**Results for films with (11-20) faces: ionisation energy, minimum direct gap and surface energy**

The table lists the ionisation energy, minimum direct gap and surface energy of 7 films with (11-20) faces, calculated with LDA in CP2K 2026.2.

| crystal | crystal structure | film | ionisation energy (eV) | minimum direct gap (eV) | surface energy (J/m²) |
|---|---|---|---|---|---|
| CsICl2(11-20) | R-3m | 6.0 Å | 6.239 | 2.4 | 0.154 |
| YSc2AlN4(11-20) | R3m | 6.3 Å | 3.728 | 1.5 | 2.442 |
| KScO2(11-20) | R-3m | 8.0 Å | 4.001 | 2.6 | 1.353 |
| HgZnTe2(11-20) | R3m | 4.4 Å | 5.327 | 1.9 | 0.261 |
| Al2PN(11-20) | P3m1 | 6.9 Å | 5.396 | 1.6 | 0.573 |
| Ga2SbP(11-20) | P3m1 | 4.1 Å | 5.482 | 1.5 | 0.519 |
| LaCuO2(11-20) | R-3m | 3.9 Å | 4.496 | 2.6 | 0.825 |

Sorting by the ionisation energy leaves the minimum direct gap without a clear pattern.